A table of effective electron mass, effective hole mass and band gap for crystals of three elements

In the table that follows, each of 10 crystals of three elements is listed with its effective electron mass, effective hole mass and band gap, as calculated in VASP with SCAN. We start from structures that had already been relaxed with PBE.

```
crystal   structure  electron mass (mₑ)  hole mass (mₑ)  band gap (eV)
YNbO4          P2/c                 2.0           1.775           3.77
Cs2IF        P4/mbm                 0.4           0.901           3.59
Cs2HI        P4/mbm                 0.7           3.663           3.28
Li6CdO4    P4_2/nmc                 0.6           1.868           3.25
Ta3SbO10         Pm                 0.6           2.286           1.43
MgMnSe2       P-3m1                 0.7           0.403           1.17
Hf2Si3C5        R3m                 0.7           0.500           1.06
Si4SnC5         R3m                 0.3           0.573           0.69
BiSbTe3      Pmc2_1                 0.2           0.212           0.43
YSc2N3        P-3m1                 0.2           0.359           0.37
```

Broadly speaking, the crystals with a larger band gap are also those with a larger effective hole mass, though the link is a tendency rather than a rule. A case that runs against it is Cs2IF, whose band gap of 3.59 eV exceeds the 1.43 eV of Ta3SbO10, while its effective hole mass of 0.901 mₑ is smaller than the value for Ta3SbO10, 2.286 mₑ. Compare Cs2HI and Li6CdO4. Their band gap is almost equal (3.28 eV and 3.25 eV), while the effective hole mass is 3.663 mₑ for the first and 1.868 mₑ for the second. If we split the table, the 3 crystals that contain oxygen come to a mean effective hole mass of 1.976 mₑ, and the remaining ones to 0.944 mₑ.